## A look at maximum shift of a host atom and density of states near the Fermi level in point defects in crystals that contain nickel

For 11 point defects in crystals that contain nickel, we calculated the maximum shift of a host atom and density of states near the Fermi level. The calculations used PBE and were carried out in the unnamed code.

| crystal | crystal structure | defect | max. shift of a host atom (Å) | DOS within 0.4 eV of the Fermi level (states/eV per atom) |
|---|---|---|---|---|
| Co2NiSi6 | Immm | Co-on-Ni antisite, cell of 36 atoms | 0.029 | 0.278 |
| In2Ni3S2 | R-3m | N interstitial, cell of 29 atoms | 0.388 | 0.475 |
| CoNi3Si8 | R-3m | Ni vacancy (site 1 of 2), cell of 35 atoms | 0.152 | 0.265 |
| Fe2Ni | I4/mmm | N interstitial, cell of 28 atoms | 0.098 | 0.849 |
| Co3NiSi8 | I4/mmm | Ni interstitial, cell of 25 atoms | 0.130 | 0.237 |
| NiRu3 | P-6m2 | Ru-on-Ni antisite, +1% biaxial strain in the (0001) plane, cell of 36 atoms | 0.018 | 1.071 |
| Co2NiS4 | spinel | Co vacancy, cell of 27 atoms | 0.092 | 0.638 |
| AlNi | R-3m | Ni-on-Al antisite, +1.6% biaxial strain in the (0001) plane, cell of 32 atoms | 0.104 | 0.566 |
| CoNiGe2 | Pmn2_1 | Ni-on-Co antisite, cell of 32 atoms | 0.108 | 0.410 |
| Ni3W2Si | P6_3/mmc | Ni vacancy, cell of 35 atoms | 0.125 | 0.959 |
| Zr2Ni | I4/mcm | C interstitial, cell of 25 atoms | 0.423 | 1.109 |

The maximum shift of a host atom is largest for the C interstitial in Zr2Ni (0.423 Å) and smallest for the Ru-on-Ni antisite in NiRu3 (0.018 Å). Sorting the crystals by density of states near the Fermi level does not sort them by maximum shift of a host atom in any recognisable way.